Calculated volume per atom, density and lattice parameter c of crystals of space group Amm2 that contain bromine

The table lists the volume per atom, density and lattice parameter c of 9 crystals of space group Amm2 that contain bromine, calculated with PBEsol in GPAW 26.7.0.

\begin{tabular}{lrrr}
\hline
crystal & volume per atom (Å³) & density (g/cm³) & c (Å) \\
\hline
Cs2Ag4BrCl5 & 29.89 & 4.4 & 13.013 \\
In2IBr & 32.35 & 5.6 & 12.166 \\
Ag2BrCl & 21.21 & 6.5 & 11.771 \\
Au2BrCl & 21.04 & 10.0 & 11.669 \\
Cs2SnPbBr5Cl & 38.60 & 4.4 & 11.355 \\
Cu2BrCl & 17.19 & 5.9 & 11.294 \\
Rb2CaSnBrCl5 & 32.82 & 3.0 & 11.235 \\
Cs4Au4I3Br9 & 34.81 & 5.8 & 10.978 \\
Cs2PdBr3Cl & 39.36 & 3.9 & 10.969 \\
\hline
\end{tabular}

Density and volume per atom are negatively correlated in this set: crystals whose density is higher mostly have a smaller volume per atom. One exception concerns Cs4Au4I3Br9 and Cs2Ag4BrCl5. The density is higher for Cs4Au4I3Br9 (5.8 g/cm³) than for Cs2Ag4BrCl5 (4.4 g/cm³), whereas the volume per atom is larger for Cs4Au4I3Br9 (34.81 Å³) than for Cs2Ag4BrCl5 (29.89 Å³). That Cs4Au4I3Br9 is denser than Cs2Ag4BrCl5 while having the larger volume per atom is explained by the heavier atoms of Cs4Au4I3Br9, with a mean atomic mass of 121.0 u against 79.5 u. Density is mean atomic mass divided by volume per atom, so this is the whole explanation. Calculations of this kind do not show whether all of these crystals can be made, and some of them exist only on paper.